**Computed density and formation energy of crystals of two elements**

For 12 crystals of two elements, PBE calculations in GPAW yield the density and formation energy shown in the table.

```
crystal  structure  density (g/cm³)  formation energy (eV/atom)
Al3Co       P4/mmm            4.077                     -0.2648
PdSn4         Ccce            7.803                     -0.2267
GaNi     CsCl type            8.559                     -0.3642
Ge7Sn3          Cm            5.236                      0.0472
ReMo          Cmmm           15.253                      0.1010
VW       CsCl type           13.292                     -0.0667
SiGe7        I-42m            4.746                      0.0082
Al3Ru2      I4/mmm            6.787                     -0.6666
Ru2Mo         C2/c           11.466                     -0.0037
ZnAl2       I4/mcm            3.973                      0.0684
VF2         rutile            3.840                     -2.4365
Ta5Si3    P6_3/mcm           12.675                     -0.5044
```

In this set the density does not follow the formation energy in any clear way.